### Computed minimum direct gap, ionisation energy and electron affinity of films that contain phosphorus

Each row is one of 8 films that contain phosphorus. The columns hold the minimum direct gap, ionisation energy and electron affinity. We calculated them in VASP 6.6.1 with revTPSS. The crystal structures were relaxed beforehand with a different method, r2SCAN.

| crystal | crystal structure | film | minimum direct gap (eV) | ionisation energy (eV) | electron affinity (eV) |
|---|---|---|---|---|---|
| BPS4(100) | I-4 | 13.2 Å | 2.48 | 5.6 | 3.320 |
| AlP(11-20) | wurtzite | 11.6 Å | 1.91 | 5.8 | 3.889 |
| Al2GaAs2P(010) | Imm2 | 17.8 Å | 1.60 | 5.3 | 4.293 |
| AlInSbP(11-20) | R3m | 8.5 Å | 1.28 | 5.1 | 3.969 |
| In3AsP2(010) | Imm2 | 18.9 Å | 0.77 | 5.0 | 4.236 |
| Al3In2P5(11-20) | R3m | 6.0 Å | 0.70 | 5.5 | 4.856 |
| AlSiP3(001) | Pnma | 9.1 Å | 0.65 | 5.2 | 4.846 |
| Al4SbAsP2(11-20) | R3m | 6.1 Å | 0.16 | 5.2 | 5.034 |

The electron affinity spans a range from 3.320 eV for BPS4(100) to 5.034 eV for Al4SbAsP2(11-20). The minimum direct gap and the electron affinity mostly move in opposite directions here. Where the minimum direct gap is larger, the electron affinity is usually smaller. Take Al2GaAs2P(010) and AlInSbP(11-20). The minimum direct gap of Al2GaAs2P(010) is larger, 1.60 eV against 1.28 eV. But its electron affinity is larger, 4.293 eV against 3.969 eV.